Crystals that contain tin and their computed elastic constant C11, maximum zone-centre phonon frequency without LO shift and density

Here we have 7 crystals that contain tin. Their elastic constant C11, maximum zone-centre phonon frequency without LO shift and density were computed with MACE-MPA-0, using MACE 0.3.16.

```
crystal,C11 (GPa),"max. phonon at Γ, no LO shift (cm⁻¹)",density (g/cm³)
CaLi4ZnSn2 (R-3m),64.5,337,3.856
Si4SnC5 (I-4),339.0,776,4.196
Sr3Zr2SnO9 (P4/mmm),295.7,768,5.412
KLaSn2O6 (P4/mmm),268.7,704,6.147
CoCuAgSn (F-43m),100.0,178,9.433
Ni3Ag3Sn2 (R3m),153.7,177,9.493
Ag5Sn (R32),91.4,133,9.606
```

The elastic constant C11 runs from 64.5 GPa for CaLi4ZnSn2 up to 339.0 GPa for Si4SnC5. As a rule, crystals with a higher maximum zone-centre phonon frequency without LO shift here also have a higher elastic constant C11, though not every pair follows it. The tendency does not hold for CaLi4ZnSn2 compared with Ni3Ag3Sn2. Although the maximum zone-centre phonon frequency without LO shift of CaLi4ZnSn2 is higher, at 337 cm⁻¹ against 177 cm⁻¹, its elastic constant C11 of 64.5 GPa is lower than the 153.7 GPa of Ni3Ag3Sn2.